Below are the minimum direct gap and ionisation energy of 11 films with (110) faces. The calculations used PBE+D3(BJ) as implemented in Quantum ESPRESSO. Structure relaxation was done separately, with PBEsol, before these runs.

| crystal | crystal structure | film | minimum direct gap (eV) | ionisation energy (eV) |
|---|---|---|---|---|
| RbCl(110) | CsCl type | 8.2 Å | 4.22 | 5.4 |
| AgCl(110) | – | 10 Å, Ag at the surface | 1.00 | 5.4 |
| SrCaSbI(110) | P4/mmm | 16.5 Å | 0.25 | 3.4 |
| BAs(110) | zinc blende | 13.5 Å | 1.55 | 5.1 |
| CsI(110) | rock salt | 5.4 Å | 3.82 | 5.4 |
| RbH(110) | rock salt | 6.3 Å | 2.17 | 3.1 |
| AlCuTe2(110) | I-42d | 4.2 Å | 1.78 | 5.4 |
| InSb(110) | zinc blende | 13.9 Å | 0.56 | 4.5 |
| CdSe(110) | zinc blende | 12.9 Å | 1.18 | 5.6 |
| GaN(110) | zinc blende | 11.1 Å | 1.63 | 5.7 |
| BaS(110) | rock salt | 15.7 Å | 1.73 | 3.8 |

Sorting the rows by ionisation energy leaves the minimum direct gap without any recognisable pattern. The ionisation energy is highest for GaN(110), at 5.7 eV, and lowest for RbH(110), at 3.1 eV.